Calculated minimum direct gap, ionisation energy and surface energy for films with (11-20) faces that contain nitrogen

Below are 11 films with (11-20) faces that contain nitrogen with their minimum direct gap, ionisation energy and surface energy. Each value was calculated in the unnamed plane-wave code with r2SCAN+D3(BJ).

```
crystal,crystal structure,film,minimum direct gap (eV),ionisation energy (eV),surface energy (J/m²)
ScInN2(11-20),R-3m,8.2 Å,0.31,4.012,2.7
AlN(11-20),P6_3/mmc,8.3 Å,2.60,4.887,2.5
MgZn2N2(11-20),P-3m1,9.9 Å,0.82,4.543,2.1
Mg3N2(11-20),R-3c,8.1 Å,0.75,2.908,2.0
ScAl2InN4(11-20),P3m1,5.0 Å,1.55,4.856,2.0
ZnSiN2(11-20),P3m1,4.6 Å,1.46,5.683,1.8
MgGeN2(11-20),P3m1,8.1 Å,1.18,5.046,1.5
Al2InAsN2(11-20),P3m1,5.2 Å,0.71,4.974,1.1
CdCN2(11-20),R-3m,12.3 Å,2.57,5.064,0.7
Sr2N(11-20),R-3m,7.6 Å,0.18,2.122,0.7
Li5NCl2(11-20),R-3m,3.6 Å,1.41,3.060,0.6
```

The ionisation energy does not follow the surface energy in any clear way in these data. The surface energy is highest for ScInN2(11-20) and lowest for Li5NCl2(11-20). The values are 2.7 J/m² and 0.6 J/m².